Crystals of space group I4mm: elastic constant C44 and Young's modulus

Calculations with MACE-MPA-0 in MACE gave the elastic constant C44 and Young's modulus of 13 crystals of space group I4mm, which are collected in the table.

\begin{tabular}{lrr}
\hline
crystal & C44 (GPa) & Young's modulus (GPa) \\
\hline
Zr2HfCN2 & 146 & 408.9 \\
BaSrRhO4 & 39 & 118.2 \\
ZrNbPb2O6 & 16 & 76.8 \\
Sr3HfMoO7 & 56 & 162.0 \\
CoNiCu & 109 & 204.1 \\
Al2CoNiRu & 116 & 119.2 \\
Fe2CoNi2 & 119 & 169.7 \\
NiCuRu & 115 & 215.0 \\
Sr3HfSnO7 & 64 & 187.3 \\
LaCeTeO2 & 30 & 98.2 \\
HfTiN2O & 23 & 105.1 \\
TiAl2RuW & 102 & 234.2 \\
TiTaCu2Ag & 69 & 105.1 \\
\hline
\end{tabular}

A higher Young's modulus mostly goes together with a higher elastic constant C44 in this table. Against the tendency, TiAl2RuW shows a higher Young's modulus than Fe2CoNi2 (234.2 GPa against 169.7 GPa) together with a lower elastic constant C44 (102 GPa against 119 GPa). With a Young's modulus of 118.2 GPa, BaSrRhO4 is close to Al2CoNiRu (119.2 GPa). The elastic constant C44 of the two is nonetheless quite different, 39 GPa for BaSrRhO4 and 116 GPa for Al2CoNiRu.